Comparing defect formation energy and maximum shift of a host atom across nitrogen interstitials

The table below lists the defect formation energy and maximum shift of a host atom of 16 nitrogen interstitials, and every value in it was calculated with SevenNet-0 in SevenNet.

| crystal | crystal structure | defect | defect formation energy (eV) | max. shift of a host atom (Å) |
|---|---|---|---|---|
| Hf | hcp | N interstitial, cell of 37 atoms | -3.74 | 0.02 |
| YB6 | Pm-3m | N interstitial, cell of 29 atoms | 0.06 | 0.42 |
| Pt | fcc | N interstitial, cell of 28 atoms | 1.88 | 0.23 |
| Si3N4 | I-43d | N interstitial, cell of 29 atoms | 4.43 | 0.68 |
| Ti2N | P4_2/mnm | N interstitial, cell of 25 atoms | 2.37 | 0.08 |
| TaMoN2 | P-3m1 | N interstitial, cell of 37 atoms | 1.22 | 0.55 |
| VAl3 | I4/mmm | N interstitial, cell of 37 atoms | -0.83 | 0.13 |
| Mg14SiSb | P-6m2 | N interstitial, cell of 33 atoms | -1.44 | 0.13 |
| BaGa6Ag | P4/mmm | N interstitial, cell of 33 atoms | 0.34 | 0.43 |
| Ge3N4 | P6_3/m | N interstitial, cell of 29 atoms | 3.93 | 0.53 |
| CoSi2 | fluorite | N interstitial, cell of 25 atoms | 1.36 | 0.33 |
| LiC6 | P6/mmm | N interstitial, cell of 43 atoms | 5.03 | 0.55 |
| BN | zinc blende | N interstitial, cell of 33 atoms | 9.03 | 0.59 |
| BC2N | P222_1 | N interstitial, −0.8% biaxial strain in the (010) plane, cell of 65 atoms | 5.13 | 0.62 |
| ZrN | rock salt | N interstitial, cell of 33 atoms | 2.18 | 0.36 |
| WMo2C3 | P-6m2 | N interstitial, cell of 25 atoms | 2.98 | 0.53 |

As a rule of thumb for this table, a higher defect formation energy mostly comes with a larger maximum shift of a host atom, even if not every pair of crystals follows it. The comparison of the N interstitial in Ti2N with the N interstitial in YB6 goes against the trend. Although the N interstitial in Ti2N has the higher defect formation energy of the two, 2.37 eV rather than 0.06 eV, its maximum shift of a host atom is smaller: 0.08 Å against 0.42 Å. If we separate the crystals that contain carbon from the others, we find a mean maximum shift of a host atom of 0.57 Å for these 3 and 0.34 Å for the remaining ones. If we sort the table by maximum shift of a host atom, the N interstitial in Si3N4 comes out on top with 0.68 Å, and the N interstitial in Hf sits at the bottom with 0.02 Å. All defects here are neutral, and their energies refer to atoms exchanged with the pure elements.